Computed band gap and maximum atomic spin moment of some crystals of three elements

Here we compare 9 crystals of three elements by their band gap and maximum atomic spin moment. The values are not measured but calculated, with r2SCANh in VASP. The geometries were not relaxed with the method used here but beforehand with PBEsol. The mean atomic mass is not a result of the calculations. It follows directly from the chemical formula.

| crystal | mean atomic mass (u) | band gap (eV) | max. spin moment of an atom (μB) |
|---|---|---|---|
| FeHO2 (C2/c) | 22.21 | 2.496 | 4.13 |
| BiFeO3 (R3c) | 62.56 | 2.942 | 4.07 |
| NaMnO2 (P-1) | 27.48 | 3.176 | 3.70 |
| NdTaO4 (P2/c) | 64.86 | 4.147 | 2.69 |
| LiVF3 (R-3) | 22.98 | 4.489 | 2.59 |
| LiMnCl3 (R-3) | 33.65 | 4.622 | 4.55 |
| NaMnCl3 (R-3) | 36.86 | 4.757 | 4.55 |
| GdLuO3 (P-3m1) | 76.04 | 5.507 | 6.78 |
| GdLuO3 (P3m1) | 76.04 | 5.526 | 6.78 |

There is a tendency for band gap and maximum atomic spin moment to go together: a larger band gap generally comes with a larger maximum atomic spin moment. Not every pair fits, however. For LiVF3 and FeHO2 the band gap is 4.489 eV and 2.496 eV, and the maximum atomic spin moment is 2.59 μB and 4.13 μB, so the larger band gap here goes with the smaller maximum atomic spin moment.